### Shear modulus, transverse speed of sound and minimum optical phonon frequency for a set of crystals that contain beryllium

Listed below are 7 crystals that contain beryllium together with their shear modulus, transverse speed of sound and minimum optical phonon frequency, as calculated in UPET at the PET-MAD-S 1.6 level.

```
crystal        structure  shear modulus (GPa)  transverse speed of sound (km/s)  min. optical phonon at Γ (cm⁻¹)
BeAg2GeS4            I-4                 22.1                             2.229                            39.36
BeCd2SeS2           Imm2                 25.5                             2.328                            57.08
K2Be2SbAs          P-6m2                 27.9                             2.950                            54.08
NaBeAs      half-Heusler                 29.6                             2.865                           241.17
Zn2Be2SeS3          P3m1                 43.4                             3.381                            56.97
BeGeTeC       I2_12_12_1                 54.5                             3.147                           108.20
Be5TeS4            I-4m2                 55.7                             4.209                            95.23
```

As a general trend, a crystal with a higher shear modulus tends to have a higher transverse speed of sound too. Compare NaBeAs with K2Be2SbAs. The shear modulus is 29.6 GPa for NaBeAs and 27.9 GPa for K2Be2SbAs, so NaBeAs has the higher shear modulus, but its transverse speed of sound is lower: 2.865 km/s against 2.950 km/s. The highest transverse speed of sound in the table belongs to Be5TeS4, at 4.209 km/s, and the lowest to BeAg2GeS4, at 2.229 km/s. A word of caution: calculations like these cannot establish that every crystal listed can be made, and some exist only on paper.